### Crystals that contain cobalt and their minimum optical phonon frequency and maximum zone-centre phonon frequency without LO shift

MACE 0.3.16 calculations with MACE-MPA-0 supplied the minimum optical phonon frequency and maximum zone-centre phonon frequency without LO shift of the 10 crystals that contain cobalt tabulated below. Being fixed by the formula, the mean atomic mass is listed for reference and was not calculated.

\begin{tabular}{lrrr}
\hline
crystal & min. optical phonon at Γ (cm⁻¹) & mean atomic mass (u) & max. phonon at Γ, no LO shift (cm⁻¹) \\
\hline
ZnCo2Sn (P4/mmm) & 131.21 & 75.49 & 191 \\
MnCo2Ge (Heusler) & 207.67 & 61.36 & 233 \\
Zr2Co3Ni (R-3m) & 97.04 & 69.66 & 294 \\
Co3RhSi4 (R3) & 137.70 & 49.01 & 419 \\
FeCoNiPt (Pmm2) & 103.03 & 92.14 & 211 \\
Co8Pd3Ir3 (P3m1) & 25.12 & 97.67 & 255 \\
AlCo2Ni (P-6m2) & 105.88 & 50.89 & 334 \\
Fe2Co3Pt3 (Fmmm) & 47.96 & 109.22 & 233 \\
Li4CoCuO4 (P2/m) & 103.29 & 21.42 & 549 \\
Al3CoCu (P3m1) & 164.73 & 40.69 & 359 \\
\hline
\end{tabular}

Crystals with a higher maximum zone-centre phonon frequency without LO shift tend to have a lower mean atomic mass. Fe2Co3Pt3 runs against this tendency: its maximum zone-centre phonon frequency without LO shift of 233 cm⁻¹ is higher than that of ZnCo2Sn (191 cm⁻¹), yet its mean atomic mass, 109.22 u, is higher than the 75.49 u of ZnCo2Sn. In this set the maximum zone-centre phonon frequency without LO shift is highest for Li4CoCuO4 (549 cm⁻¹) and lowest for ZnCo2Sn (191 cm⁻¹).